## Crystals of the CsCl type compared by entropy at 298 K, heat capacity at 300 K, shear modulus and mean nearest-neighbour distance

Here we collect the entropy at 298 K, heat capacity at 300 K, shear modulus and mean nearest-neighbour distance of 11 crystals of the CsCl type. Every value was calculated with PET-OMAD-S, using UPET 0.3.1.

<table>
<tr><th>crystal</th><th>entropy at 298 K (J/(K·mol of atoms))</th><th>isobaric heat capacity at 300 K (J/(K·mol of atoms))</th><th>shear modulus (GPa)</th><th>mean nearest-neighbour distance (Å)</th></tr>
<tr><td>BaSr</td><td>59</td><td>24.83</td><td>5</td><td>4.157</td></tr>
<tr><td>YMg</td><td>37</td><td>24.22</td><td>21</td><td>3.254</td></tr>
<tr><td>CaHg</td><td>48</td><td>25.28</td><td>22</td><td>3.220</td></tr>
<tr><td>YAg</td><td>46</td><td>25.12</td><td>28</td><td>3.101</td></tr>
<tr><td>GaNi</td><td>36</td><td>25.13</td><td>28</td><td>2.490</td></tr>
<tr><td>ScAg</td><td>40</td><td>24.64</td><td>32</td><td>2.927</td></tr>
<tr><td>YCu</td><td>43</td><td>24.80</td><td>34</td><td>2.965</td></tr>
<tr><td>BeAu</td><td>35</td><td>23.58</td><td>48</td><td>2.537</td></tr>
<tr><td>ScIr</td><td>32</td><td>23.55</td><td>64</td><td>2.761</td></tr>
<tr><td>HfBe</td><td>25</td><td>20.85</td><td>76</td><td>2.679</td></tr>
<tr><td>HfOs</td><td>36</td><td>24.23</td><td>108</td><td>2.792</td></tr>
</table>

Looking down the shear modulus column, the largest value belongs to HfOs (108 GPa) and the smallest to BaSr (5 GPa). A higher shear modulus mostly goes with a lower entropy at 298 K in this table, although the trend is not strict. Not every crystal fits, though. YAg has a higher shear modulus than YMg (28 GPa against 21 GPa), yet a higher entropy at 298 K (46 J/(K·mol of atoms) against 37 J/(K·mol of atoms)).